**Gap between filled and empty levels and maximum atomic spin moment for a set of point defects in crystals that contain silicon**

The table lists gap between filled and empty levels and maximum atomic spin moment for 10 point defects in crystals that contain silicon, calculated with AM05 in SIESTA. All crystal structures had been relaxed with PBEsol before these calculations.

| crystal | crystal structure | defect | gap between filled and empty levels (eV) | max. spin moment of an atom (μB) |
|---|---|---|---|---|
| Al2SiO5 | Pnma | Al vacancy (4-fold site), cell of 31 atoms | 0.000 | 0.8 |
| ZnSiO3 | Imm2 | Zn vacancy, cell of 29 atoms | 0.000 | 0.3 |
| YNbSi2O8 | I-4 | F-doped, cell of 24 atoms | 0.000 | 0.5 |
| SiGe3 | P-4m2 | Si vacancy, cell of 31 atoms | 0.000 | 0.0 |
| SiGe | zinc blende | Si vacancy, cell of 53 atoms | 0.000 | 0.0 |
| HfSiO4 | F-43m | Hf vacancy, cell of 23 atoms | 0.050 | 0.8 |
| CaFeSi2O6 | C2/c | 8.33% N | 0.065 | 3.8 |
| MgZnSiO4 | Imma | Sb-doped, cell of 28 atoms | 0.218 | 0.5 |
| SiGeO4 | Cmmm | 6.25% N, +2% biaxial strain in the (001) plane | 0.521 | 0.8 |
| SiO2 | P2_1 | Si vacancy (site 1 of 2), cell of 35 atoms | 0.929 | 0.9 |

In this table, a larger gap between filled and empty levels usually comes with a larger maximum atomic spin moment. Not every pair fits. Although the gap between filled and empty levels of Sb-doped MgZnSiO4 is larger than that of the Al vacancy in Al2SiO5 (0.218 eV, 0.000 eV), its maximum atomic spin moment, 0.5 μB, is smaller than the 0.8 μB of the Al vacancy in Al2SiO5. The same deviation occurs for SiGeO4 with 6.25% N and CaFeSi2O6 with 8.33% N. With 0.521 eV against 0.065 eV, SiGeO4 with 6.25% N has the larger gap between filled and empty levels, yet its maximum atomic spin moment of 0.8 μB is smaller than the 3.8 μB of CaFeSi2O6 with 8.33% N.